### Crystals that contain tin, calculated density and mean nearest-neighbour distance

This table holds calculated density and mean nearest-neighbour distance for 10 crystals that contain tin. The method is HSE12, and the program is the unnamed code. The column of mean atomic mass follows directly from each formula.

```
crystal,structure,density (g/cm³),mean nearest-neighbour distance (Å),mean atomic mass (u)
Cu2HgSnSe4,I-42m,6.4,2.489,95
CuAgHgSnSe4,I-4,6.3,2.513,101
Re3Sn,Pm-3n,17.8,2.583,169
Mo3Sn,Pm-3n,10.4,2.604,102
Fe2PtSn,F-43m,11.6,2.705,106
Nb3Sn,Pm-3n,9.0,2.717,99
AuSn,NiAs type,11.5,2.837,158
Zr3Sn,Pm-3n,7.3,2.896,98
Au5Sn,R32,16.6,2.929,184
Ag5Sn,R32,9.8,2.950,110
```

By and large, the crystals with the higher density are also those with the higher mean atomic mass. Compare Zr3Sn with CuAgHgSnSe4. With 7.3 g/cm³, Zr3Sn has the higher density (against 6.3 g/cm³), yet its mean atomic mass of 98 u is lower than the 101 u of CuAgHgSnSe4. The volume per atom explains it. Each atom of CuAgHgSnSe4 occupies 26.4 Å³, against 22.3 Å³ in Zr3Sn, enough to make CuAgHgSnSe4 the less dense of the two although its atoms are heavier.